Point defects in crystals that contain copper, calculated distance to the site's neighbours and change in volume per atom

This table holds calculated distance to the site's neighbours and change in volume per atom for 19 point defects in crystals that contain copper. The method is MACE-MPA-0, and the program is MACE.

```
crystal       crystal structure                      defect  mean distance to neighbours (Å)  change in volume (%)
LaCuO2                     R-3m   F-doped, cell of 32 atoms                            1.839                   0.2
GaCuO2                 P6_3/mmc  Mn-doped, cell of 32 atoms                            1.925                   0.7
MgZrCu2C2                P4/mmm                       25% N                            1.929                  −2.0
Cu3Sn4O12                  Im-3                      25% Ge                            1.951                  −4.1
Ba2LaTaCu2O8             P4/mmm  In-doped, cell of 28 atoms                            2.115                   3.0
GaCuSe2                   I-42d   S-doped, cell of 32 atoms                            2.334                  −1.0
NaCu7O4                    C2/m  Cl-doped, cell of 24 atoms                            2.432                   2.4
CuAsS                      Pnma  Li-doped, cell of 24 atoms                            2.433                   0.9
CoNiCu                     P3m1                      25% Fe                            2.525                   1.1
ZnCu4                     P-6m2                    4.17% Fe                            2.597                   0.0
Cu5Au2Pd                 P4/mmm  Li-doped, cell of 32 atoms                            2.673                  −1.1
AlCuGeSe4                   I-4  Hg-doped, cell of 35 atoms                            2.677                   1.3
Al3Cu2PtIr2                Cmm2  Zn-doped, cell of 32 atoms                            2.702                   0.0
AlCu                       C2/m                      20% Ga                            2.705                   0.5
Cu3Sn2Bi                  P-3m1  Pb-doped, cell of 36 atoms                            2.814                   0.0
Al3Cu                      C2/m                    2.08% Ga                            2.818                   0.1
Cu3Ag3Sn2                  Pmm2                      25% In                            2.920                  −0.5
Al2CuAg                   P-6m2                      25% In                            2.929                   3.7
Al4CuAu                    Cmme                    12.5% Cd                            3.043                   3.2
```

Here change in volume per atom says little about distance to the site's neighbours. Change in volume per atom ranges from −4.1 % for Cu3Sn4O12 with 25% Ge to 3.7 % for Al2CuAg with 25% In.